**Survey of shear modulus, elastic constant C33 and elastic constant C12 across crystals that contain aluminium**

For 12 crystals that contain aluminium, the shear modulus, elastic constant C33 and elastic constant C12 were calculated with PW91 using SIESTA, and the results are collected in the table below.

| crystal | structure | shear modulus (GPa) | C33 (GPa) | C12 (GPa) |
|---|---|---|---|---|
| GaAlN2 | P3m1 | 109.0 | 365.24 | 114.58 |
| Al2NiRu | P4/mmm | 104.2 | 318.88 | 132.84 |
| AlInO3 | R-3c | 94.9 | 293.05 | 174.60 |
| ScAlO3 | R3c | 101.4 | 250.53 | 160.58 |
| Al2NiRh | P4/mmm | 80.4 | 233.66 | 136.61 |
| AlP | wurtzite | 45.2 | 168.95 | 53.97 |
| LiZnAlF6 | P312 | 41.2 | 139.74 | 56.21 |
| Al3P2N | I-4m2 | 55.7 | 130.19 | 45.80 |
| Al3As2N | I-4m2 | 47.7 | 110.77 | 44.52 |
| GaAlSb2 | P3m1 | 28.0 | 102.46 | 29.74 |
| LuAlIn2 | P4/mmm | 30.2 | 99.10 | 38.44 |
| AlIn2SbP2 | I-4m2 | 28.6 | 78.66 | 24.69 |

Crystals with a higher shear modulus tend, on the whole, to have a higher elastic constant C33 as well. An exception is Al3P2N compared with AlP: although the shear modulus of Al3P2N is higher (55.7 GPa against 45.2 GPa), its elastic constant C33 is lower (130.19 GPa against 168.95 GPa). The 3 crystals that contain phosphorus have a mean elastic constant C33 of 125.93 GPa, against 212.60 GPa for the rest.